The table lists 12 crystals of space group C2/m with their Young's modulus, bulk modulus and density. Every value comes from my SevenNet-0 calculations in SevenNet 0.13.0.

```
crystal	Young's modulus (GPa)	bulk modulus (GPa)	density (g/cm³)
NaLi3H8Cl4O4	28.1	24	1.7
Li2VFeS4	56.3	49	3.5
Y4NbBi2SbS14	54.7	64	4.4
Al5Ni4Cu	120.2	134	5.4
Sr4RuSbO8	110.1	93	5.6
Ba3In2Sb4	20.5	23	5.6
LaGdCu2O4	72.2	105	5.8
LaTaFe4Si4	142.1	178	7.6
SnPb2O6	93.9	78	8.5
Ti2CuMo9	92.6	216	9.1
WMo3N4	362.0	351	10.7
CoCuAu2	50.5	138	14.1
```

Where the density is higher, the bulk modulus is mostly higher as well. Compare SnPb2O6 with Al5Ni4Cu. The density of SnPb2O6 is 8.5 g/cm³, that of Al5Ni4Cu 5.4 g/cm³, but the bulk modulus of SnPb2O6, 78 GPa, is lower than that of Al5Ni4Cu, 134 GPa. The spread in density is set by CoCuAu2, at 14.1 g/cm³, and NaLi3H8Cl4O4, at 1.7 g/cm³.